The table lists mean nearest-neighbour distance, formation energy and density for 10 crystals of four elements. All values were calculated with LDA in SIESTA 5.4.2.

```
crystal              mean nearest-neighbour distance (Å)  formation energy (eV/atom)  density (g/cm³)
SiGeSn3C3 (P3m1)                                   2.033                       0.473             6.15
Si4Ge3Sn2C (Cm)                                    2.272                       0.295             4.63
Ga4InSb3As2 (R3m)                                  2.559                      −0.136             5.59
Cd2Ge2TeS3 (Pmmm)                                  2.701                      −0.403             5.88
SnPbTeSe (P4/nmm)                                  3.009                      −0.442             7.49
Al4Ni2AgRu (P4/mmm)                                2.530                      −0.519             7.08
WMoTe2S2 (Pm)                                      2.508                      −0.629             7.65
SrCaAsI (Pmm2)                                     2.871                      −1.309             3.32
Mg2ZnCdO4 (Pm)                                     1.977                      −2.202             4.80
Rb2NbVO6 (Fm-3m)                                   2.081                      −2.692             5.74
```

No clear link between formation energy and density appears in these data.

Measured volumes are usually slightly larger than those from LDA. Measured densities are correspondingly slightly lower. Calculations of this kind do not show whether all of these crystals can be made. Some exist only on paper.